### Density of states near the Fermi level and work function of films that contain aluminium

Listed here are 6 films that contain aluminium with their density of states near the Fermi level and work function, calculated with PBEsol+SOC in VASP. We took the structures from earlier relaxations with PBEsol.

| crystal | crystal structure | film | DOS within 0.2 eV of the Fermi level (states/eV per atom) | work function (eV) |
|---|---|---|---|---|
| AlB2(10-11) | – | 10 Å, Al at the surface | 0.1 | 4.4 |
| Al5Co2NiIr2(110) | – | 8 Å, Al at the surface | 0.6 | 4.5 |
| MnAl(101) | P4/mmm | 6.4 Å | 0.8 | 4.7 |
| Mn2Al3B10(10-11) | – | 10 Å, Mn at the surface | 0.3 | 4.7 |
| AlNi3(311) | Cu3Au type | 4.2 Å | 1.2 | 4.7 |
| Al2GaCo3(110) | P4/mmm | 4.0 Å | 1.5 | 4.7 |

Crystals with a larger work function mostly have a higher density of states near the Fermi level as well. The tendency does not hold for Mn2Al3B10(10-11) and Al5Co2NiIr2(110). Although the work function of Mn2Al3B10(10-11) is larger (4.7 eV against 4.5 eV), its density of states near the Fermi level is lower (0.3 states/eV per atom against 0.6 states/eV per atom). Al2GaCo3(110) has the highest density of states near the Fermi level, at 1.5 states/eV per atom, and AlB2(10-11) the lowest, at 0.1 states/eV per atom.